The table below lists the elastic constant C13, minimum optical phonon frequency and estimated Vickers hardness of 12 crystals of space group R3m that contain phosphorus. All values were calculated with SevenNet-l3i5 in SevenNet.

| crystal | C13 (GPa) | min. optical phonon at Γ (cm⁻¹) | estimated Vickers hardness (GPa) |
|---|---|---|---|
| B5As4P | 78.71 | 74.97 | 9.6 |
| Al4InP5 | 39.51 | 53.91 | 5.8 |
| AlGa4AsP4 | 37.04 | 48.81 | 5.7 |
| Ga5AsP4 | 36.30 | 48.45 | 5.6 |
| Al4Sb2AsP | 38.10 | 47.99 | 3.9 |
| AlIn4P5 | 35.15 | 46.49 | 5.6 |
| Ga2In3AsP4 | 33.39 | 46.43 | 5.3 |
| In4AsP2N | 37.43 | 43.10 | 4.2 |
| Ga5SbAs3P | 36.17 | 38.36 | 4.4 |
| In7As3P4 | 30.78 | 27.89 | 4.2 |
| GaIn3Sb2P2 | 25.51 | 27.13 | 2.8 |
| Ga6InSb5P2 | 26.19 | 21.35 | 3.0 |

Of the crystals in the table, B5As4P has the highest minimum optical phonon frequency, at 74.97 cm⁻¹, and Ga6InSb5P2 has the lowest minimum optical phonon frequency, at 21.35 cm⁻¹. Crystals with a higher estimated Vickers hardness mostly have a higher minimum optical phonon frequency as well, although this is a tendency and not a strict rule.

Ga5SbAs3P and Al4Sb2AsP go against this tendency. Ga5SbAs3P has the higher estimated Vickers hardness of the two (4.4 GPa against 3.9 GPa), but its minimum optical phonon frequency (38.36 cm⁻¹) is lower than that of Al4Sb2AsP (47.99 cm⁻¹). A mean minimum optical phonon frequency of 33.71 cm⁻¹ is found for the 4 crystals that contain antimony, while the other crystals have a mean of 48.76 cm⁻¹.